## The effective hole mass, density and formation energy of crystals that contain calcium

Here we have 10 crystals that contain calcium. For each one the table gives the effective hole mass, density and formation energy. These are calculated values, from PBEsol runs in the unnamed code.

| crystal | structure | hole mass (mₑ) | density (g/cm³) | formation energy (eV/atom) |
|---|---|---|---|---|
| CaZnO2 | P-4m2 | 3.138 | 4.42 | -2.1169 |
| Ca4In4Sb3As | R3m | 0.487 | 4.96 | -0.5715 |
| Ca2Cl3F | Pmn2_1 | 2.297 | 2.75 | -2.7855 |
| Ca3Zn2O5 | R-3m | 0.870 | 4.65 | -2.3338 |
| CaAsCN | R3m | 0.365 | 2.86 | -0.2580 |
| BaCaTi2O6 | Amm2 | 1.304 | 5.08 | -3.2080 |
| Ca2ZnO3 | P-3m1 | 0.880 | 4.43 | -2.4491 |
| Ca2ZrHfS6 | Pmc2_1 | 0.643 | 4.32 | -1.8209 |
| CaWPb2O6 | I4/m | 0.732 | 8.79 | -2.0253 |
| Ca6As3P | R-3m | 0.629 | 2.66 | -0.9012 |

In this set, CaZnO2 has the largest effective hole mass: 3.138 mₑ. CaAsCN lies at the other end, with 0.365 mₑ. A rough rule holds in this set. A larger effective hole mass tends to come with a lower formation energy. Treat it as a tendency only. Not every pair follows the trend. For CaZnO2 the effective hole mass is 3.138 mₑ and the formation energy is -2.1169 eV/atom. For BaCaTi2O6 they are 1.304 mₑ and -3.2080 eV/atom. So CaZnO2 has the larger effective hole mass, but its formation energy is higher. The mean effective hole mass is 0.494 mₑ for the 3 crystals that contain arsenic. It is 1.409 mₑ for the others in the table.